Listed in this table are 9 crystals that contain titanium, together with their transverse speed of sound and Fermi velocity. All values were calculated with PBE using the unnamed plane-wave code.

| crystal | transverse speed of sound (km/s) | mean Fermi velocity (×10⁵ m/s) |
|---|---|---|
| TiAlCu2 (P4mm) | 2.620 | 3.6 |
| TiCo2Mo (Heusler) | 2.931 | 3.1 |
| TiAlNi2 (Heusler) | 3.235 | 2.9 |
| TiAlRu2 (Heusler) | 3.388 | 3.3 |
| Ti2MnFe (P4/mmm) | 3.578 | 3.9 |
| TiAl3 (I4/mmm) | 5.008 | 4.6 |
| ZrTiC2 (P4/mmm) | 5.351 | 4.8 |
| TiN (rock salt) | 5.941 | 7.0 |
| TiC (rock salt) | 6.075 | 5.7 |

Of the crystals in the table, TiN has the highest Fermi velocity, at 7.0 ×10⁵ m/s, and TiAlNi2 the lowest, at 2.9 ×10⁵ m/s. As a rule, the Fermi velocity and the transverse speed of sound rise together in this table, although individual crystals may depart from this. Compare TiAlCu2 and TiAlNi2: the Fermi velocity is higher for TiAlCu2 (3.6 ×10⁵ m/s against 2.9 ×10⁵ m/s), whereas the transverse speed of sound of TiAlCu2 is lower (2.620 km/s against 3.235 km/s). This does not follow the tendency.